# Table of elastic constant C11 and lattice parameter a for a set of crystals of space group P4mm that contain nitrogen

Listed below are the elastic constant C11 and lattice parameter a of 10 crystals of space group P4mm that contain nitrogen. All values are calculated, with PET-OMAD-S as the method and UPET as the program.

```
crystal,C11 (GPa),a (Å)
Nb2V2CN3,476,3.0149
Hf2Nb2CN3,473,3.1508
Ti2Nb2CN3,469,3.0625
Hf3TiCN3,465,3.1608
Hf3TiC2N2,459,3.1860
Hf3WCN3,450,3.1688
Zr2Nb2CN3,442,3.1702
Y2ScInN4,315,3.3546
Ba2ScVN4,162,3.9505
Ti2CdN2,129,3.8731
```

The highest elastic constant C11 in the table belongs to Nb2V2CN3 (476 GPa), the lowest to Ti2CdN2 (129 GPa). In general, the larger the lattice parameter a, the lower the elastic constant C11, with some exceptions. The comparison of Hf2Nb2CN3 with Ti2Nb2CN3 runs against this tendency. Although the lattice parameter a of Hf2Nb2CN3 is larger, at 3.1508 Å compared with 3.0625 Å, its elastic constant C11 of 473 GPa is higher than the 469 GPa of Ti2Nb2CN3. Along Ti2Nb2CN3 469 GPa, Zr2Nb2CN3 442 GPa, Hf2Nb2CN3 473 GPa, where a single element descends its group, the elastic constant C11 rises at some steps and falls at others. Averaged over the 7 crystals that contain carbon, the elastic constant C11 is 462 GPa. For the remaining crystals the mean is 202 GPa.